**Values of formation energy, elastic constant C11, Young's modulus and elastic constant C12 across crystals of space group P3m1**

What follows are 11 crystals of space group P3m1 with their formation energy, elastic constant C11, Young's modulus and elastic constant C12. Every value comes from our own SevenNet-l3i5 calculations in SevenNet 0.13.0.

```
crystal    formation energy (eV/atom)  C11 (GPa)  Young's modulus (GPa)  C12 (GPa)
CrWCN                         -0.1878        738                  337.1      423.6
CoIrRu                         0.0511        509                  282.7      260.0
HfVCN                         -0.9581        443                  306.7      214.5
HfTi4NbN6                     -1.6219        424                  316.3      189.6
TaNbN                         -0.8112        375                  234.7      175.5
Fe3Co10Pd                      0.0848        248                  247.4       52.4
Ti2NbAs2C                     -0.7776        206                  148.4       90.5
Ni3Se2S                       -0.2795         99                   29.4       85.9
AlGaSbAs                      -0.2741         88                   64.6       38.0
GeSnPbC                        0.7145         85                   38.8       43.8
MnCd2SeS2                     -0.5837         74                   35.6       45.5
```

The elastic constant C12 ranges from 38.0 GPa for AlGaSbAs up to 423.6 GPa for CrWCN. Where the elastic constant C11 is higher, the elastic constant C12 is usually higher too. An exception to watch for is AlGaSbAs. Its elastic constant C11 of 88 GPa is above the 74 GPa of MnCd2SeS2, and still its elastic constant C12 (38.0 GPa) is lower than that of MnCd2SeS2 (45.5 GPa). If we take only the 4 crystals that contain nitrogen, the elastic constant C12 averages 250.8 GPa. Over the remaining crystals it averages 88.0 GPa.